# Results for crystals that contain caesium: band gap and electronic permittivity

Using PBE+D3(BJ) in Quantum ESPRESSO, we computed the band gap and electronic permittivity of 6 crystals that contain caesium. The table summarizes these results. The crystal structures were relaxed beforehand with PBE.

```
crystal            band gap (eV)  electronic relative permittivity
CsRbTeBr6 (F-43m)            2.1                             3.675
CsH (CsCl type)              2.6                             3.557
CsI (CsCl type)              3.7                             3.198
CsBr (CsCl type)             4.2                             2.929
CsRbClF (P4mm)               4.8                             2.178
CsCl (CsCl type)             5.0                             2.741
```

At 5.0 eV, CsCl shows the largest band gap of the set. CsRbTeBr6 shows the smallest, with 2.1 eV. In most cases, the crystals with a higher electronic permittivity have a smaller band gap. CsCl and CsRbClF form an exception. CsCl leads in electronic permittivity, with 2.741 against 2.178. Its band gap is larger nonetheless, with 5.0 eV against 4.8 eV. The band gap decreases monotonically in CsCl 5.0 eV, CsBr 4.2 eV, CsI 3.7 eV, where one element goes down its group.